Below are band gap and effective electron mass of 13 crystals that contain nitrogen. None of the values is measured. They were computed in SIESTA 5.4.2 with revPBE. The geometries are PBE-relaxed. The formula determines the mean atomic mass. No calculation was involved.

```
crystal	structure	band gap (eV)	electron mass (mₑ)	mean atomic mass (u)
Si3N4	Fd-3m	3.297	0.38	20
ScAlGa2N4	Pm	2.732	0.27	33
Y2ScBN4	Cm	1.731	0.48	36
YSc4AlInN7	Imm2	0.695	0.31	36
Sc4AlIn2N7	Imm2	1.065	0.34	38
YSc4InN6	C2	0.758	0.34	39
Sc2AlIn2N5	R3m	1.758	0.58	42
AlGaInN3	Cm	1.301	0.16	42
Y2InBN4	Cm	0.347	0.40	45
Sc2GaIn2N5	R3m	1.638	0.19	46
YSc2In2N5	R3m	1.280	0.55	48
LaSc2In2N5	R3m	0.914	0.63	53
B6Sb5N	P31m	0.456	0.31	57
```

No crystal here exceeds LaSc2In2N5 in effective electron mass, at 0.63 mₑ. None falls below AlGaInN3, at 0.16 mₑ. Knowing the mean atomic mass of a crystal here says little about its effective electron mass. Mean effective electron mass: 0.21 mₑ for the 3 crystals that contain gallium, 0.43 mₑ for all others.